Calculated minimum direct gap and electron affinity of films that contain germanium

Calculations with PBE, run in GPAW 26.7.0, supply the minimum direct gap and electron affinity of the 7 films that contain germanium in the table.

| crystal | crystal structure | film | minimum direct gap (eV) | electron affinity (eV) |
|---|---|---|---|---|
| SrCdGeTe4(100) | – | 13 Å, Te at the surface | 0.6 | 4.79 |
| GeTe(100) | Pnma | 18.0 Å | 0.7 | 3.67 |
| Ge3C(11-20) | P3m1 | 7.3 Å | 0.5 | 4.28 |
| SiGe2(100) | Pmn2_1 | 6.0 Å, H-capped | 1.5 | 3.23 |
| GeSiC2(110) | I-42d | 7.9 Å, H-capped | 2.3 | 2.57 |
| SiGe(0001) | R-3m | 19.4 Å, H-capped | 0.9 | 3.77 |
| Si3Ge5C2(010) | Cm | 3.7 Å | 0.8 | 4.30 |

As a rule, the crystals with the larger minimum direct gap show the smaller electron affinity. One exception involves SrCdGeTe4(100) and Ge3C(11-20). Although SrCdGeTe4(100) has the larger minimum direct gap, with 0.6 eV against 0.5 eV, its electron affinity of 4.79 eV is larger than that of Ge3C(11-20), 4.28 eV. The 4 crystals that contain silicon have a mean electron affinity of 3.47 eV, the others one of 4.25 eV.